# Formation energy and minimum direct gap of crystals that contain aluminium

Listed below are 10 crystals that contain aluminium together with their formation energy and minimum direct gap, each obtained from a PBEsol calculation in Quantum ESPRESSO.

\begin{tabular}{lrr}
\hline
crystal & formation energy (eV/atom) & minimum direct gap (eV) \\
\hline
YScAl2O6 (P-3m1) & -3.322 & 4.22 \\
Na2AlGaO4 (C2/m) & -2.236 & 4.04 \\
BaZrAl2O6 (P2\_1/c) & -3.083 & 3.97 \\
GaAl3N4 (P3m1) & -1.271 & 3.28 \\
LaScAlBiO6 (I-4) & -2.866 & 2.39 \\
Al4AsP3 (R3m) & -0.538 & 2.13 \\
YAl2GaN4 (C2/m) & -1.055 & 1.97 \\
LaAlAg2O4 (C2/m) & -1.924 & 1.70 \\
Al3Ga4As7 (P1) & -0.363 & 0.97 \\
Al2Ga2Sb3As (P-4m2) & -0.148 & 0.56 \\
\hline
\end{tabular}

Taken as a whole, the table suggests that a smaller minimum direct gap usually accompanies a higher formation energy. An exception is Al4AsP3 compared with LaAlAg2O4: although the formation energy of Al4AsP3 is higher (-0.538 eV/atom against -1.924 eV/atom), its minimum direct gap is larger (2.13 eV against 1.70 eV). A mean formation energy of -2.686 eV/atom is found for the 5 crystals that contain oxygen, and one of -0.675 eV/atom for those that do not.